**Outward shift of the neighbours, density of states near the Fermi level and maximum shift of a host atom of point defects in crystals that contain nitrogen**

The following table gives calculated values of outward shift of the neighbours, density of states near the Fermi level and maximum shift of a host atom for 8 point defects in crystals that contain nitrogen. All calculations used PBE and were run in Quantum ESPRESSO.

| crystal | crystal structure | defect | mean outward shift of neighbours (Å) | DOS within 0.4 eV of the Fermi level (states/eV per atom) | max. shift of a host atom (Å) |
|---|---|---|---|---|---|
| TaNb2N3 | P-6m2 | Nb-on-Ta antisite, cell of 24 atoms | 0.01 | 0.11 | 0.0 |
| Ta2Nb2CN3 | P3m1 | N-on-C antisite, cell of 32 atoms | 0.01 | 0.27 | 0.0 |
| Zr2HfCN2 | P3m1 | N vacancy (next to 3 Hf and 3 Zr), cell of 23 atoms | 0.05 | 0.30 | 0.1 |
| Ti2CN | R-3m | C vacancy, cell of 27 atoms | 0.11 | 0.33 | 0.1 |
| Zr2TiN3 | P-3m1 | Zr vacancy, cell of 23 atoms | 0.07 | 0.34 | 0.1 |
| TiTaCN | P4/mmm | Ti vacancy, cell of 31 atoms | 0.04 | 0.34 | 0.1 |
| ZrTiNbN3 | I4mm | N vacancy (next to 1 Nb, 4 Ti and 1 Zr), −1% biaxial strain in the (001) plane, cell of 29 atoms | 0.09 | 0.39 | 0.1 |
| Nb2N | P-31m | Nb vacancy, cell of 26 atoms | 0.05 | 0.44 | 0.1 |

The density of states near the Fermi level and the maximum shift of a host atom tend to rise together: where the density of states near the Fermi level is higher, the maximum shift of a host atom is usually larger too. For the 3 entries that contain tantalum, the density of states near the Fermi level averages 0.24 states/eV per atom. For all other entries it averages 0.36 states/eV per atom.